## Computed band gap and electron affinity for films with (001) faces

For 14 films with (001) faces, we calculated the band gap and electron affinity with r2SCAN, using the unnamed plane-wave code, and the results are collected in the table below.

| crystal | crystal structure | film | band gap (eV) | electron affinity (eV) |
|---|---|---|---|---|
| RbF(001) | rock salt | 5.7 Å | 5.569 | 0.4 |
| Li2HIO(001) | Pnma | 9.7 Å | 4.394 | 1.6 |
| SrMoO4(001) | I4_1/a | 6.1 Å | 4.267 | 3.0 |
| SrHfO3(001) | Pnma | 8.6 Å | 4.077 | 1.9 |
| Li2O(001) | Pnma | 8.7 Å | 3.034 | 0.9 |
| ScVO4(001) | I4_1/a | 13.2 Å | 2.772 | 5.3 |
| Mg4Zn3O7(001) | C2/m | 13.4 Å | 2.236 | 3.3 |
| CaC2(001) | I4/mmm | 12.7 Å | 2.001 | 4.3 |
| Th2CeO6(001) | Immm | 17.5 Å | 1.959 | 2.7 |
| CuPbAsO4(001) | P-1 | 15.0 Å | 1.853 | 4.6 |
| InSb(001) | Pa-3 | 4.0 Å | 1.591 | 3.7 |
| LaBiO4(001) | C2/c | 8.3 Å | 1.197 | 4.7 |
| LaAs(001) | rock salt | 6.1 Å | 0.382 | 3.4 |
| FeAsSe(001) | P2_1/c | 10.8 Å | 0.156 | 5.0 |

As a rule, though not without exceptions, a larger electron affinity goes along with a smaller band gap in this set. The trend does not hold for ScVO4(001) and LaAs(001). Although the electron affinity of ScVO4(001), 5.3 eV, is larger than that of LaAs(001), 3.4 eV, its band gap is larger, at 2.772 eV against 0.382 eV.